Data brief: densities of states near the Fermi level of crystals of four elements

The densities of states near the Fermi level of 12 crystals of four elements were computed at the AM05 level with Quantum ESPRESSO. The table below gives the results. The geometries came from an earlier relaxation with r2SCAN. The mean atomic mass column followed directly from each formula and was not calculated.

```
crystal,structure,mean atomic mass (u),DOS within 0.2 eV of the Fermi level (states/eV per atom)
TiVCN,P4/mmm,31.21,0.514
TiNbCN,P4/mmm,41.70,0.382
AlInCo4B4,Cmmm,42.08,0.572
Sr2RuSnO6,I4/m,49.10,0.436
TiTaCN,P4/mmm,63.71,0.365
HfNbMo2N4,P4/mmm,64.92,0.604
TaNbMo2P4,Amm2,73.71,0.464
NaGaTeSe,P4mm,74.82,0.368
TaWSi3Ge,Cm,86.95,0.236
TaPb2BiO6,P4/mmm,90.03,0.177
GaIn4Sb4As,R-3m,109.10,0.600
Ta3WSi2Ge2,Pm,116.01,0.444
```

Across the entries, the mean atomic mass and the density of states near the Fermi level varied without a clear pattern between them. Down one group of the periodic table, the density of states near the Fermi level fell steadily: TiVCN 0.514 states/eV per atom, TiNbCN 0.382 states/eV per atom, TiTaCN 0.365 states/eV per atom.

With an almost equal mean atomic mass, at 41.70 u and 42.08 u, TiNbCN and AlInCo4B4 still differed in the density of states near the Fermi level, at 0.382 states/eV per atom and 0.572 states/eV per atom. Across the table, the density of states near the Fermi level ranged from 0.177 states/eV per atom for TaPb2BiO6 to 0.604 states/eV per atom for HfNbMo2N4. Whether every crystal listed here can be synthesised was not established by the calculations. Some are known only as hypothetical structures.